**The volume per atom and density of crystals of space group C2/m**

I ran r2SCAN+D4 calculations in VASP for 16 crystals of space group C2/m, and the table gives the volume per atom and density that came out of them. The mean atomic mass is given by the formula and does not depend on the calculations.

```
crystal       volume per atom (Å³)  density (g/cm³)  mean atomic mass (u)
Mg3Bi2S2Cl8                   24.4            3.807                    56
InSe                          27.2            5.907                    97
Al3Cu                         14.5            4.143                    36
Hg3Bi2S2Cl8                   26.7            5.662                    91
Ga2S5                         21.3            3.342                    43
As2Se3                        24.3            5.296                    77
BaBiO3                        16.5            7.923                    79
Ga2Se5                        25.0            5.065                    76
Cd3Bi2S2Cl8                   26.1            4.681                    74
Zn3Bi2S2Cl8                   23.7            4.487                    64
SbBr3                         34.2            4.387                    90
BiCl                          31.5            6.434                   122
AlSe                          26.6            3.310                    53
BiBr                          35.3            6.789                   144
Bi2Sb2Te3Se3                  31.2            6.829                   128
GaSe                          25.5            4.838                    74
```

On the whole, the volume per atom is larger where the mean atomic mass is higher, though not in every case. BaBiO3 and AlSe go against this: with 79 u against 53 u, BaBiO3 has the higher mean atomic mass, while its volume per atom (16.5 Å³) is smaller than that of AlSe (26.6 Å³).

The series Zn3Bi2S2Cl8 23.7 Å³, Cd3Bi2S2Cl8 26.1 Å³, Hg3Bi2S2Cl8 26.7 Å³ differs in a single element, taken from successive rows of one group, and the volume per atom grows from each member to the next. I find the largest volume per atom for BiBr, 35.3 Å³, and the smallest for Al3Cu, 14.5 Å³.